**Films that contain antimony: band gap and electron affinity**

We use VASP to calculate, with r2SCAN+D3(BJ), the band gap and electron affinity of 12 films that contain antimony. The table collects the results. The structures come from an earlier relaxation with PBE.

```
crystal            crystal structure                    film  band gap (eV)  electron affinity (eV)
BiSb3Te5Se(010)                   Cm                   6.4 Å            0.3                     4.7
AlGa4Sb5(11-20)                  R3m                   6.6 Å            0.3                     4.6
CuSbS2(100)                     Pnma                   9.2 Å            0.4                     4.2
AlInSbP(11-20)                  P3m1                   6.4 Å            0.5                     4.6
Al4SbAsP2(11-20)                 R3m                  10.1 Å            0.7                     4.5
In2SbAs(110)                       –  9 Å, As at the surface            0.8                     4.2
In3SbP2(100)                   I-4m2                   8.8 Å            0.9                     4.0
InSb(110)                          –  9 Å, Sb at the surface            0.9                     3.8
BaCdSbF(100)                  P4/nmm                   4.6 Å            1.0                     2.9
Ga3SbAsP(010)                     Cm                   8.2 Å            1.3                     3.9
Bi2Sb2Te3Se3(010)                 Cm                   8.4 Å            1.3                     4.1
AlBSbAs(11-20)                   R3m                   3.9 Å            1.5                     4.0
```

The band gap and the electron affinity mostly move in opposite directions in this table. Compare Bi2Sb2Te3Se3(010) and InSb(110). The band gap of Bi2Sb2Te3Se3(010) is larger, 1.3 eV against 0.9 eV, but its electron affinity is larger: 4.1 eV against 3.8 eV. On average, the band gap is 1.1 eV for the 4 crystals that contain arsenic and 0.7 eV for the others.